Table of calculated density and volume per atom for elemental crystals

The table lists the calculated density and volume per atom of 9 elemental crystals. All values were obtained with RPBE+D3 in VASP 6.6.1.

```
crystal  structure  density (g/cm³)  volume per atom (Å³)
C         P6_3/mmc              3.5                  5.72
B             Pmmn              2.1                  8.54
V              bcc              6.6                 12.91
Si          P6/mmm              3.1                 14.82
Al             fcc              2.8                 16.13
Ag             fcc             10.0                 18.00
Au             fcc             18.1                 18.12
Ge        P4_32_12              5.6                 21.70
Mg             hcp              1.7                 23.41
```

The highest density in the table is found for Au, at 18.1 g/cm³, and the lowest for Mg, at 1.7 g/cm³. Within this set, the densities and volumes per atom show no evident correlation. The density is given by the mean atomic mass divided by the volume per atom. With the mass in u and the volume in Å³, multiplication by 1.6605 gives the density in g/cm³.